# Calculated maximum zone-centre phonon frequency without LO shift and mean nearest-neighbour distance of crystals of three elements

The table lists the maximum zone-centre phonon frequency without LO shift and mean nearest-neighbour distance of 17 crystals of three elements, as calculated at the SevenNet-l3i5 level with SevenNet. The mean atomic mass is not a result of the calculations but follows directly from the chemical formula.

```
crystal            max. phonon at Γ, no LO shift (cm⁻¹)  mean nearest-neighbour distance (Å)  mean atomic mass (u)
Y6MgAg (P-6m2)                                    150.6                               3.3862                    83
In3Ni2Au (Cccm)                                   228.5                               2.6890                   110
Mg2PBr (P3m1)                                     294.7                               2.5751                    40
Sc5Al2P7 (C2/m)                                   316.2                               2.5699                    35
Co2NiCu3 (P4/mmm)                                 323.1                               2.5117                    61
NiPdGe (P6_3/mmc)                                 254.9                               2.4984                    79
NiRu2Si6 (Immm)                                   427.6                               2.3383                    48
Co4Si3Ge (R3)                                     394.5                               2.3356                    49
Ta7CrN8 (P-3m1)                                   618.1                               2.2201                    89
YNbO4 (P-4m2)                                     635.3                               2.1281                    41
CrMo3N4 (P-6m2)                                   607.3                               2.1279                    49
Sc3AlO6 (R32)                                     679.8                               1.9950                    26
NiWO4 (P2/c)                                      846.1                               1.9164                    51
TaSbO5 (I4mm)                                     982.1                               1.9148                    55
HfWO5 (I4mm)                                      975.0                               1.8963                    63
Li7InO4 (C2/m)                                    808.9                               1.8795                    19
LiReO4 (Fd-3m)                                    979.5                               1.8084                    43
```

Among the crystals listed, the maximum zone-centre phonon frequency without LO shift is highest for TaSbO5, at 982.1 cm⁻¹, and lowest for Y6MgAg, at 150.6 cm⁻¹. A larger mean nearest-neighbour distance is, in most cases, accompanied by a lower maximum zone-centre phonon frequency without LO shift. Sc5Al2P7 goes against this: its mean nearest-neighbour distance is larger than that of NiPdGe (2.5699 Å against 2.4984 Å), yet its maximum zone-centre phonon frequency without LO shift is higher (316.2 cm⁻¹ against 254.9 cm⁻¹).